The net spin moment per atom, formation energy, density and volume per atom in this table belong to 8 crystals of space group R3 and result from calculations with PBE in VASP.

```
crystal	net moment per atom (μB)	formation energy (eV/atom)	density (g/cm³)	volume per atom (Å³)
ScAl2RuO6	0.10	-2.4567	4.9	10.057
Sc2FeCoO6	0.10	-2.2547	4.9	10.197
Ti2FeNiO6	0.60	-2.1538	4.9	10.401
TiFe2PbO6	0.00	-1.7014	6.6	11.713
Mn2BiAsO6	0.80	-1.3916	6.2	13.116
ZnCuSn2O6	0.10	-1.2935	6.5	11.855
InFe3O6	0.50	-1.2934	5.8	10.910
CoIrW3Mo3	0.20	0.0249	14.8	15.252
```

- As the formation energy rises, the volume per atom tends to rise too.
- InFe3O6 does not fit this tendency: its formation energy is higher than that of Mn2BiAsO6 (-1.2934 eV/atom against -1.3916 eV/atom), yet its volume per atom is smaller, 10.910 Å³ against 13.116 Å³.
- Of all entries, CoIrW3Mo3 shows the highest formation energy (0.0249 eV/atom) and ScAl2RuO6 the lowest (-2.4567 eV/atom).